Here we collect the Poisson's ratio, longitudinal speed of sound, Young's modulus and density of 9 crystals of space group P2_1. The values come from calculations with SevenNet-0, run in SevenNet.

| crystal | Poisson's ratio | longitudinal speed of sound (km/s) | Young's modulus (GPa) | density (g/cm³) |
|---|---|---|---|---|
| ZrHfSn2O8 | 0.3005 | 6.499 | 214 | 6.8 |
| SiGeN2O | 0.2142 | 7.172 | 165 | 3.6 |
| YNbO4 | 0.3085 | 6.428 | 163 | 5.4 |
| Mn2SiGe | 0.3189 | 5.278 | 138 | 7.1 |
| Ru2SiGe | 0.3352 | 3.987 | 94 | 8.9 |
| CrMoSi2 | 0.4192 | 5.877 | 86 | 6.3 |
| PdRuGe2 | 0.4128 | 3.503 | 49 | 9.6 |
| NiRuGe2 | 0.4495 | 4.087 | 40 | 9.1 |
| Cu5Au5Sn2 | 0.4581 | 3.092 | 28 | 13.0 |

The Young's modulus and the Poisson's ratio tend to move in opposite directions. A higher Young's modulus usually goes with a lower Poisson's ratio. ZrHfSn2O8 and SiGeN2O break the pattern. The Young's modulus is 214 GPa for ZrHfSn2O8 and 165 GPa for SiGeN2O. The Poisson's ratio is 0.3005 for ZrHfSn2O8 and 0.2142 for SiGeN2O, so that of ZrHfSn2O8 is higher.